### Point defects in crystals that contain tin: outward shift of the neighbours, maximum shift of a host atom and gap between filled and empty levels

Listed below are 8 point defects in crystals that contain tin with their outward shift of the neighbours, maximum shift of a host atom and gap between filled and empty levels. These are calculated values, obtained with PBEsol in Quantum ESPRESSO 7.5.

```
crystal,crystal structure,defect,mean outward shift of neighbours (Å),max. shift of a host atom (Å),gap between filled and empty levels (eV)
HfSnO4,Cmmm,"Hf-on-Sn antisite, cell of 24 atoms",0.00,0.0,2.5
Sn2PbTe2Se,P3m1,"Pb-on-Sn antisite (next to 6 Te), cell of 24 atoms",0.04,0.1,0.1
SnO2,rutile,"O vacancy, cell of 23 atoms",-0.06,0.1,1.1
Hf2TiSnO8,Immm,"Ti-on-Hf antisite, cell of 24 atoms",-0.07,0.1,1.7
Ge3Sn,Cm,"Ge-on-Sn antisite (next to 3 Ge and 1 Sn), cell of 24 atoms",-0.12,0.1,0.0
Ge3Sn3N8,Pm,"Sn-on-Ge antisite (site 3 of 3), cell of 28 atoms",0.14,0.3,0.7
Si2GeSn,P-4m2,"Si vacancy, cell of 31 atoms",-0.27,0.5,0.0
SiGe6Sn5,P3m1,"Sn vacancy (site 1 of 5), cell of 35 atoms",-0.58,0.6,0.0
```

The gap between filled and empty levels and the maximum shift of a host atom tend to move in opposite directions: crystals with a larger gap between filled and empty levels mostly show a smaller maximum shift of a host atom. For the Sn-on-Ge antisite in Ge3Sn3N8 and the Ge-on-Sn antisite in Ge3Sn the tendency is reversed. The gap between filled and empty levels is 0.7 eV for the Sn-on-Ge antisite in Ge3Sn3N8 and 0.0 eV for the Ge-on-Sn antisite in Ge3Sn, while the maximum shift of a host atom is 0.3 Å and 0.1 Å, so that the maximum shift of a host atom of the Sn-on-Ge antisite in Ge3Sn3N8 is larger despite its larger gap between filled and empty levels. The 3 crystals that contain oxygen have a mean gap between filled and empty levels of 1.8 eV, the others one of 0.2 eV.